The following table gathers 11 crystals that contain aluminium, together with their basal-plane product of resistivity and mean free path, Fermi velocity and basal-plane Drude plasma energy as calculated at the r2SCAN level in the unnamed plane-wave code.

```
crystal   structure  basal-plane product of resistivity and mean free path (×10⁻¹⁶ Ω m²)  mean Fermi velocity (×10⁵ m/s)  basal-plane Drude plasma energy (eV)
AlCu2Ag       P-6m2                                                                 7.84                           9.540                                   8.5
Al2PN          R-3m                                                                13.12                           8.283                                   5.8
Al2PtW       P4/mmm                                                                10.08                           7.028                                   6.3
Al2CuRu      P4/mmm                                                                11.81                           6.986                                   6.1
AlCuIr         P3m1                                                                 9.86                           5.992                                   6.0
AlRhRuMo       P4mm                                                                 7.37                           4.992                                   6.2
LaAlSi        P-6m2                                                                40.99                           4.380                                   2.4
TiAl2Rh       P-6m2                                                                 8.28                           3.625                                   5.2
AlWC2          P3m1                                                                17.88                           3.201                                   3.3
TiTaAlRh       P4mm                                                                12.48                           3.041                                   3.8
TiAlCoCu       P4mm                                                                10.31                           3.024                                   4.4
```

If you plot the basal-plane Drude plasma energy against the Fermi velocity, most points follow a rising trend, so a higher Fermi velocity usually means a higher basal-plane Drude plasma energy. Not every pair follows the trend. Compare Al2PN and AlRhRuMo: the Fermi velocity is 8.283 ×10⁵ m/s for Al2PN and 4.992 ×10⁵ m/s for AlRhRuMo, while the basal-plane Drude plasma energy is 5.8 eV and 6.2 eV, so here the basal-plane Drude plasma energy is lower for the crystal whose Fermi velocity is higher. Compare also LaAlSi with TiAlCoCu. Although LaAlSi has the higher Fermi velocity, 4.380 ×10⁵ m/s as opposed to 3.024 ×10⁵ m/s, the basal-plane Drude plasma energy of LaAlSi is lower: 2.4 eV against 4.4 eV for TiAlCoCu. A mean basal-plane Drude plasma energy of 6.2 eV is found for the 4 crystals that contain copper, against 4.7 eV for all the others. The basal-plane Drude plasma energy ranges from 2.4 eV for LaAlSi up to 8.5 eV for AlCu2Ag.